For 19 point defects in crystals that contain vanadium, the maximum atomic spin moment and distance to the site's neighbours were calculated with PBE using VASP. The results are tabulated below.

| crystal | crystal structure | defect | max. spin moment of an atom (μB) | mean distance to neighbours (Å) |
|---|---|---|---|---|
| VMnAlC | P-6m2 | 25% Sn | 1.502 | 2.88 |
| MgVAs2 | P6_3/mmc | Ga-doped, cell of 32 atoms | 0.772 | 2.74 |
| V3Ga | Pm-3n | Al-doped, cell of 32 atoms | 0.204 | 2.67 |
| Ti3V2Ge3 | P6_3/mcm | Fe-doped, cell of 32 atoms | 1.933 | 2.58 |
| VNiSi | P-62m | 16.7% Sb | 0.696 | 2.56 |
| VSe2 | – | 12.5% As, sheet | 0.766 | 2.52 |
| VCo2Sn | Heusler | 12.5% Al | 1.317 | 2.49 |
| RbVCl3 | P6_3/mmc | 5.56% S | 2.560 | 2.36 |
| KVCu2Se4 | Ama2 | 25% Co | 1.657 | 2.35 |
| V2Mn2O7 | C2/m | Cu-doped, cell of 33 atoms | 4.191 | 2.28 |
| Ti4VCN4 | R3m | 8.33% O | 0.651 | 2.24 |
| VAlO4 | P6_3mc | Pb-doped, cell of 36 atoms | 0.219 | 2.20 |
| ZrTi2VC4 | Pmmm | Mn-doped, cell of 32 atoms | 2.303 | 2.14 |
| TiVO3 | R3c | Zr-doped, cell of 40 atoms | 1.855 | 2.12 |
| HfV2MoO8 | Cmmm | Ni-doped, cell of 24 atoms | 1.294 | 2.07 |
| TiVO4 | Cmmm | Al-doped, cell of 24 atoms | 0.852 | 1.92 |
| Ti3VO8 | Pm | N-doped, cell of 24 atoms | 0.801 | 1.80 |
| GdVO4 | I4_1/amd | 16.7% Ge | 6.780 | 1.77 |
| V2O5 | Pnma | N-doped, cell of 28 atoms | 0.465 | 1.67 |

Across the table, the maximum atomic spin moment ranged from 0.204 μB for Al-doped V3Ga to 6.780 μB for GdVO4 with 16.7% Ge. In this set, the maximum atomic spin moment did not follow the distance to the site's neighbours in any clear way. For N-doped Ti3VO8 the distance to the site's neighbours was 1.80 Å and the maximum atomic spin moment 0.801 μB. For GdVO4 with 16.7% Ge the distance to the site's neighbours was close, at 1.77 Å, but the maximum atomic spin moment was 6.780 μB.